Calculated distance to the site's neighbours, change in volume per atom and maximum gap near the Fermi level for a set of point defects in crystals that contain oxygen

Below are r2SCAN values of distance to the site's neighbours, change in volume per atom and maximum gap near the Fermi level for 10 point defects in crystals that contain oxygen, obtained with VASP.

| crystal | crystal structure | defect | mean distance to neighbours (Å) | change in volume (%) | max. gap near the Fermi level (eV) |
|---|---|---|---|---|---|
| Sr3P2O8 | R-3m | 12.5% F | 2.27 | 3.36 | 1.80 |
| Mg4CdO5 | I-4m2 | 10% N | 2.05 | 1.60 | 0.82 |
| YVO4 | I4_1/amd | 16.7% Ta | 1.84 | 1.70 | 3.42 |
| PbTiO3 | P4mm | 25% Sc | 2.06 | 2.52 | 2.42 |
| MgZn2O3 | P3m1 | La-doped, cell of 36 atoms | 2.30 | 4.60 | 1.41 |
| MgZnO2 | Pm | H-doped, cell of 32 atoms | 2.10 | 1.67 | 2.72 |
| Zn2CdO3 | Cm | 8.33% Mn | 2.02 | 0.60 | 0.38 |
| SiO2 | C2 | 4.17% N | 1.68 | 0.78 | 3.91 |
| AlInO3 | R3m | 25% Ge | 1.96 | −2.13 | 2.67 |
| MgZn5O6 | R3 | 16.7% Cl | 2.45 | 12.70 | 1.81 |

The distance to the site's neighbours ranges from 1.68 Å for SiO2 with 4.17% N to 2.45 Å for MgZn5O6 with 16.7% Cl. A larger distance to the site's neighbours tends to go with a larger change in volume per atom. Counter to this, the change in volume per atom of Mg4CdO5 with 10% N (1.60 %) is smaller than that of YVO4 with 16.7% Ta (1.70 %), although Mg4CdO5 with 10% N has the larger distance to the site's neighbours (2.05 Å against 1.84 Å). Averaged over the 4 crystals that contain magnesium, the distance to the site's neighbours is 2.23 Å. The remaining crystals average 1.97 Å.